# Results for point defects in crystals that contain zirconium: maximum atomic spin moment, change in volume per atom and maximum gap near the Fermi level

For 8 point defects in crystals that contain zirconium, the maximum atomic spin moment, change in volume per atom and maximum gap near the Fermi level were calculated with PBE using VASP, and the results are collected in the table below.

```
crystal    crystal structure                      defect  max. spin moment of an atom (μB)  change in volume (%)  max. gap near the Fermi level (eV)
ZrPtSi          half-Heusler   V-doped, cell of 24 atoms                              1.18                  -1.6                                0.73
ZrHf3O8                 Pmm2  Nb-doped, cell of 24 atoms                              0.74                  -0.2                                3.32
ZrHf2TiO8               Pmm2                     6.25% N                              0.50                   0.9                                0.75
ZrO2                P4_2/nmc                     12.5% N                              0.51                   1.7                                1.45
Zr2HfTiO8              P-42m                     12.5% N                              0.51                   2.3                                1.37
Zr3HfO8                I-42m                    16.7% Bi                              0.17                   3.1                                3.06
Li2ZrO3                 C2/c  Pb-doped, cell of 36 atoms                              0.32                   8.9                                2.78
SrZrNb2O8                 C2                    6.25% As                              0.29                  13.3                                1.04
```

Nb-doped ZrHf3O8 tops the table for maximum gap near the Fermi level with 3.32 eV, while V-doped ZrPtSi comes last with 0.73 eV. Within this set, knowing the maximum atomic spin moment of a crystal says little about its maximum gap near the Fermi level.